For 7 crystals of two elements, the elastic constant C44, density, Poisson's ratio and bulk modulus were calculated with PET-MAD-S 1.6, using UPET, and are collected in the following table.

```
crystal  structure  C44 (GPa)  density (g/cm³)  Poisson's ratio  bulk modulus (GPa)
YMg2        P6/mmm       17.1             2.88            0.230                34.4
AlAs     rock salt       42.7             4.62            0.256                87.0
MgAg     CsCl type       52.8             6.11            0.308                65.2
Nb2Ru       I4/mmm       80.6             9.54            0.321               178.1
SnF2      fluorite       19.6             5.31            0.379                82.1
PdSi         P2_13       23.9             7.89            0.432               147.8
SrSn2       P4_332        4.7             5.20            0.435                37.6
```

- The highest elastic constant C44 in the table is found for Nb2Ru (80.6 GPa), and the lowest for SrSn2 (4.7 GPa).
- The bulk modulus and the elastic constant C44 broadly rise together: the crystals with a higher bulk modulus mostly have a higher elastic constant C44.
- This does not hold for PdSi and MgAg. The bulk modulus of PdSi is higher (147.8 GPa against 65.2 GPa), but its elastic constant C44 is lower, at 23.9 GPa against 52.8 GPa.